The densities in this table come from PBE calculations in the unnamed code and cover 12 crystals of space group Cmcm. I took the mean atomic mass straight from the formula, not from the calculations.

```
crystal  mean atomic mass (u)  density (g/cm³)
BeC                      10.5              2.6
TiC2                     24.0              4.9
KHfO2                    62.4              3.6
SrHf2O5                  65.6              7.0
Cu4Sn3                   87.2              8.0
Y                        88.9              4.4
PbS                     119.6              7.2
Te                      127.6              5.5
WGe                     128.2             13.4
Au                      197.0             18.2
Hg                      200.6             10.6
Pb                      207.2             10.8
```

- Sorting by density puts the crystals roughly, but not exactly, in order of rising mean atomic mass.
- One exception is Cu4Sn3: its density is higher than that of Te (8.0 g/cm³ against 5.5 g/cm³), yet its mean atomic mass is lower (87.2 u against 127.6 u).
- I would have expected Te to be denser than Cu4Sn3, given its heavier atoms. Its volume per atom is larger, though (38.5 Å³ against 18.0 Å³), and with density equal to mean atomic mass over volume per atom, that explains the result.